## Values of maximum gap near the Fermi level, substitution energy and change in volume per atom for carbon-doped crystals

The maximum gap near the Fermi level, substitution energy and change in volume per atom shown here for 17 carbon-doped crystals come from r2SCAN calculations run in the unnamed code.

```
crystal,crystal structure,defect,max. gap near the Fermi level (eV),substitution energy (eV),change in volume (%)
SiO2,P4_2/mnm,"C-doped, cell of 48 atoms",3.49,9.10,1.4
Ca2SnO4,Pbam,"C-doped, cell of 56 atoms",1.66,8.76,1.1
AlN,zinc blende,"C-doped, cell of 54 atoms",2.98,5.18,0.7
Mg3N2,P6_3/mmc,"C-doped, cell of 70 atoms",1.04,4.57,0.7
ScAlN2,C2/m,"C-doped, cell of 48 atoms",1.01,4.36,0.6
Y3AlN4,R-3m,"C-doped, cell of 32 atoms",0.34,4.26,0.8
CuSbS2,Pnma,"C-doped, cell of 32 atoms",0.73,4.25,-1.8
Sc3Ga2InN6,Cm,"C-doped, cell of 24 atoms",1.39,3.98,1.1
AlGa3In2N6,P3m1,"C-doped, cell of 36 atoms",0.87,3.82,0.7
Ga3AlN4,P3m1,"C-doped, cell of 32 atoms",2.37,3.60,0.7
Ga5InN6,P3m1,"C-doped, cell of 36 atoms",1.35,3.50,0.5
AlGa5P6,C222,"C-doped, cell of 24 atoms",1.70,3.01,-3.9
ZrP2S6,P4_2/m,"C-doped, cell of 36 atoms",1.77,2.82,-3.2
Al4Ga4As3P5,Cm,"C-doped, cell of 32 atoms",1.45,2.79,-3.1
Sn3N4,P31c,"C-doped, cell of 28 atoms",0.72,2.67,0.7
Ge3As4,P31c,"C-doped, cell of 28 atoms",0.23,2.47,-3.0
Al3BAs4,P3m1,"C-doped, cell of 32 atoms",0.60,1.38,-4.6
```

On the whole, a larger change in volume per atom goes along with a higher substitution energy in this table. Compare C-doped Sn3N4 with C-doped CuSbS2. Although the change in volume per atom of C-doped Sn3N4 is larger (0.7 % against −1.8 %), its substitution energy is lower, at 2.67 eV against 4.25 eV. A further case is C-doped Sc3Ga2InN6 compared with C-doped AlN. With 1.1 % against 0.7 %, the change in volume per atom of C-doped Sc3Ga2InN6 is larger, yet its substitution energy is lower: 3.98 eV for C-doped Sc3Ga2InN6 and 5.18 eV for C-doped AlN. All defects here are neutral. Their energies refer to atoms exchanged with the pure elements.